Table of effective hole mass, maximum zone-centre phonon frequency without LO shift and minimum optical phonon frequency for crystals that contain zirconium

Calculations with PBE in VASP gave the effective hole mass, maximum zone-centre phonon frequency without LO shift and minimum optical phonon frequency listed here for 14 crystals that contain zirconium.

| crystal | hole mass (mₑ) | max. phonon at Γ, no LO shift (cm⁻¹) | min. optical phonon at Γ (cm⁻¹) |
|---|---|---|---|
| ZrSi5C6 (P31m) | 1.1 | 884.42 | 165.6 |
| Zr3Si5C8 (P3m1) | 0.4 | 859.00 | -26.8 |
| ZrSiO4 (Cmmm) | 1.7 | 813.42 | 144.4 |
| Zr5SiN8 (F-43m) | 0.8 | 783.60 | 30.4 |
| ZrHfO4 (P-42_1m) | 2.0 | 763.63 | 93.4 |
| ZrO2 (rutile) | 2.0 | 748.84 | 116.2 |
| ZrTiPb2O6 (Pmm2) | 0.6 | 718.03 | 45.2 |
| ZrO2 (Pca2_1) | 1.9 | 697.73 | 116.4 |
| ZrTiPb2O6 (Cm) | 0.6 | 688.97 | 29.9 |
| Sc2ZrS2N2 (P-6m2) | 0.2 | 667.83 | -125.7 |
| ZrHf3S8 (P-4m2) | 0.4 | 371.95 | -71.7 |
| ZrCoP (half-Heusler) | 1.3 | 287.79 | 254.6 |
| ZrHfNi2Sn2 (R3m) | 0.6 | 223.01 | 109.5 |
| ZrTiPd2Sn2 (P-4m2) | 0.8 | 214.84 | 95.3 |

Across the table, the 6 crystals that contain oxygen had a mean effective hole mass of 1.5 mₑ, and the others one of 0.7 mₑ. Crystals with a higher minimum optical phonon frequency mostly had a larger effective hole mass as well. One exception was ZrSi5C6: its minimum optical phonon frequency was higher than that of ZrHfO4 (165.6 cm⁻¹ against 93.4 cm⁻¹), yet its effective hole mass was smaller (1.1 mₑ against 2.0 mₑ). ZrCoP and ZrO2 (rutile) likewise departed from the tendency. With 254.6 cm⁻¹, ZrCoP had a higher minimum optical phonon frequency than ZrO2 (rutile), which had 116.2 cm⁻¹, but the effective hole mass of ZrCoP (1.3 mₑ) was smaller than that of ZrO2 (rutile) (2.0 mₑ).

In the phonon table, negative frequencies stood for imaginary ones, which meant that the structure was not stable in this form. The calculations gave no answer on whether each of these crystals can be made. Some have been described only on paper.